Using MACE with MACE-MPA-0, we calculated the lattice parameter a and formation energy of 7 crystals with the zinc-blende structure, and the results are collected in the table. A note on the mass column. No calculation is needed for it. It comes from the chemical formula alone.

```
crystal   a (Å)  mean atomic mass (u)  formation energy (eV/atom)
RbO      6.3080                 50.73                     −0.6821
VN       4.3642                 32.47                     −0.9200
NbN      4.7003                 53.46                     −0.7707
TlAs     6.2861                139.65                      0.1305
CrSi     5.4578                 40.04                      1.0000
GaBi     6.3806                139.35                      0.0066
TaN      4.6558                 97.48                     −0.8580
```

Now compare lattice parameter a and formation energy. Crystals with a larger lattice parameter a mostly have a higher formation energy as well. This is a tendency, not a strict rule. The trend does not hold for every pair. Compare RbO with CrSi. The lattice parameter a of RbO is 6.3080 Å, that of CrSi is 5.4578 Å. But the formation energy of RbO is lower, at −0.6821 eV/atom against 1.0000 eV/atom. Which crystal has the largest lattice parameter a? It is GaBi, at 6.3806 Å. The smallest belongs to VN, at 4.3642 Å. Take RbO and TlAs. By lattice parameter a they are almost twins, at 6.3080 Å and 6.2861 Å. By formation energy they differ clearly, at −0.6821 eV/atom and 0.1305 eV/atom.